### Crystals of space group R3m that contain tellurium compared by band gap and effective electron mass

The table below gives the calculated band gap and effective electron mass of 6 crystals of space group R3m that contain tellurium, obtained with LAK in VASP 6.6.1. The crystal structures had been relaxed beforehand with r2SCAN. The mean atomic mass is not a calculated result but follows from the formula.

| crystal | band gap (eV) | mean atomic mass (u) | electron mass (mₑ) |
|---|---|---|---|
| Cd5Te4S | 0.9 | 110.5 | 0.127 |
| ZnAlSbTe | 1.9 | 85.4 | 0.163 |
| Mg5Te4S | 2.7 | 66.4 | 0.303 |
| GeSnTeSe | 0.6 | 99.5 | 0.223 |
| Mg2Cd3Te5 | 1.8 | 102.4 | 0.144 |
| Zn5Te4S | 1.1 | 86.9 | 0.202 |

At the top end, Mg5Te4S reaches an effective electron mass of 0.303 mₑ, and at the bottom end Cd5Te4S has 0.127 mₑ. Crystals with a higher mean atomic mass tend to have a smaller effective electron mass. Not every pair fits. GeSnTeSe has a mean atomic mass of 99.5 u and ZnAlSbTe one of 85.4 u, yet the effective electron mass of GeSnTeSe (0.223 mₑ) is larger than that of ZnAlSbTe (0.163 mₑ).